The table below lists the minimum direct gap, ionisation energy and electron affinity of 10 films with (001) faces. All values were calculated with PBE in GPAW.

| crystal | crystal structure | film | minimum direct gap (eV) | ionisation energy (eV) | electron affinity (eV) |
|---|---|---|---|---|---|
| Ag2Se(001) | P2_12_12_1 | 3.8 Å | 0.83 | 4.518 | 4.0 |
| Si(001) | C2/m | 11.1 Å, H-capped | 1.31 | 4.987 | 3.9 |
| Sn(001) | diamond | 5.0 Å, H-capped | 1.60 | 5.458 | 3.9 |
| PbSe(001) | rock salt | 9.3 Å | 0.78 | 4.525 | 3.7 |
| Ge(001) | P4_32_12 | 5.4 Å, H-capped | 1.94 | 5.218 | 3.4 |
| SnSe(001) | rock salt | 6.0 Å | 0.73 | 4.164 | 3.4 |
| HfO2(001) | I4_1/amd | 5.3 Å | 3.96 | 5.874 | 2.1 |
| NaCl(001) | rock salt | 8.4 Å | 4.98 | 6.731 | 1.7 |
| KH(001) | – | 11 Å, K at the surface | 3.57 | 3.841 | 0.8 |
| Li2CO3(001) | C2/c | 11.5 Å | 5.25 | 5.861 | 0.7 |

The largest electron affinity in the table is found for Ag2Se(001) (4.0 eV), and the smallest electron affinity for Li2CO3(001) (0.7 eV). In general, the minimum direct gap tends to be smaller where the electron affinity is larger. This is a tendency, not a strict rule. An exception to this tendency is formed by Si(001) and SnSe(001). The electron affinity of Si(001) is larger (3.9 eV against 3.4 eV), yet its minimum direct gap (1.31 eV) is larger than that of SnSe(001) (0.73 eV). For the 3 crystals that contain selenium, the electron affinity averages 3.7 eV. The remaining crystals average 2.4 eV.